Results for crystals that contain sulfur: reflectance at 589 nm, onset of strong absorption, refractive index at 193 nm and median optical transition energy

This table collects the reflectance at 589 nm, onset of strong absorption, refractive index at 193 nm and median optical transition energy of 13 crystals that contain sulfur. The values come from r2SCAN (shifted to the HSE06 gap) calculations carried out in VASP.

```json
[
  {"crystal": "CuCSN (P6_3mc)", "reflectance at 589 nm (%)": 14.30, "onset of absorption above 10 per μm (eV)": 4.195, "refractive index at 193 nm": 1.61, "median optical transition energy (eV)": 6.7},
  {"crystal": "Ba3AsPS8 (P3m1)", "reflectance at 589 nm (%)": 15.80, "onset of absorption above 10 per μm (eV)": 4.103, "refractive index at 193 nm": 2.87, "median optical transition energy (eV)": 7.5},
  {"crystal": "AlCuS2 (I-42d)", "reflectance at 589 nm (%)": 17.73, "onset of absorption above 10 per μm (eV)": 4.238, "refractive index at 193 nm": 2.23, "median optical transition energy (eV)": 7.9},
  {"crystal": "Ca2AgAu3Si2S8 (P2)", "reflectance at 589 nm (%)": 18.96, "onset of absorption above 10 per μm (eV)": 3.515, "refractive index at 193 nm": 2.35, "median optical transition energy (eV)": 6.6},
  {"crystal": "CaAgAuSiS4 (C2)", "reflectance at 589 nm (%)": 19.08, "onset of absorption above 10 per μm (eV)": 3.554, "refractive index at 193 nm": 2.40, "median optical transition energy (eV)": 6.6},
  {"crystal": "AlCuS2 (P1)", "reflectance at 589 nm (%)": 19.49, "onset of absorption above 10 per μm (eV)": 3.617, "refractive index at 193 nm": 2.63, "median optical transition energy (eV)": 7.4},
  {"crystal": "AlCuS2 (R3m)", "reflectance at 589 nm (%)": 20.10, "onset of absorption above 10 per μm (eV)": 3.103, "refractive index at 193 nm": 2.83, "median optical transition energy (eV)": 7.1},
  {"crystal": "Ca2Ag3AuSi2S8 (P2)", "reflectance at 589 nm (%)": 20.22, "onset of absorption above 10 per μm (eV)": 3.447, "refractive index at 193 nm": 2.43, "median optical transition energy (eV)": 6.5},
  {"crystal": "AgGaS2 (I4/mcm)", "reflectance at 589 nm (%)": 20.92, "onset of absorption above 10 per μm (eV)": 3.441, "refractive index at 193 nm": 2.59, "median optical transition energy (eV)": 6.4},
  {"crystal": "GaInCu2S4 (I-42m)", "reflectance at 589 nm (%)": 22.42, "onset of absorption above 10 per μm (eV)": 2.748, "refractive index at 193 nm": 2.50, "median optical transition energy (eV)": 6.3},
  {"crystal": "In4Cu4SeS7 (Imm2)", "reflectance at 589 nm (%)": 23.36, "onset of absorption above 10 per μm (eV)": 2.443, "refractive index at 193 nm": 2.49, "median optical transition energy (eV)": 5.8},
  {"crystal": "ZnCu2GeS4 (I-4)", "reflectance at 589 nm (%)": 25.64, "onset of absorption above 10 per μm (eV)": 2.664, "refractive index at 193 nm": 2.49, "median optical transition energy (eV)": 6.4},
  {"crystal": "Ga2InAgS4 (I4/m)", "reflectance at 589 nm (%)": 26.00, "onset of absorption above 10 per μm (eV)": 1.833, "refractive index at 193 nm": 2.11, "median optical transition energy (eV)": 5.1}
]
```

- The median optical transition energy ranges from 5.1 eV for Ga2InAgS4 to 7.9 eV for AlCuS2 (I-42d).
- Crystals with a higher median optical transition energy tend to have a higher onset of strong absorption as well.
- An exception is AlCuS2 (R3m). With a higher median optical transition energy than Ca2AgAu3Si2S8 (7.1 eV and 6.6 eV), it has the lower onset of strong absorption (3.103 eV and 3.515 eV).